We begin with a table of 10 crystals of space group P3m1 that contain selenium and their minimum direct gaps. The values come from calculations with HSE06@PBE, carried out in GPAW. Before these calculations, the structures had been relaxed with another method, r2SCAN+D3(BJ). The mean atomic mass in the table is not a result of the calculations. It follows directly from the formula.

| crystal | minimum direct gap (eV) | mean atomic mass (u) |
|---|---|---|
| Al2Ga2Se3S | 2.26 | 57.8 |
| Mo2SeS3 | 1.76 | 61.2 |
| Al2TeSe | 2.01 | 65.1 |
| MoSeS | 1.44 | 69.0 |
| Ga7InSe8 | 1.52 | 77.2 |
| ZrSnSe3S | 1.80 | 79.8 |
| Ga8Te3Se5 | 1.08 | 83.5 |
| PtSnSe2S2 | 1.86 | 89.3 |
| Ga4Te3Se | 0.88 | 92.6 |
| Bi5SbTe5Se4 | 0.75 | 141.4 |

Of all the crystals listed, Al2Ga2Se3S has the largest minimum direct gap, at 2.26 eV. The smallest minimum direct gap belongs to Bi5SbTe5Se4, at 0.75 eV. If we compare the minimum direct gap with the mean atomic mass, we see a general tendency for a larger minimum direct gap to come with a lower mean atomic mass. An exception is PtSnSe2S2. Its minimum direct gap (1.86 eV) is larger than that of MoSeS (1.44 eV), while its mean atomic mass (89.3 u) is higher than that of MoSeS (69.0 u). If we take the 4 crystals that contain tellurium, their mean minimum direct gap is 1.18 eV. For the remaining crystals it is 1.77 eV.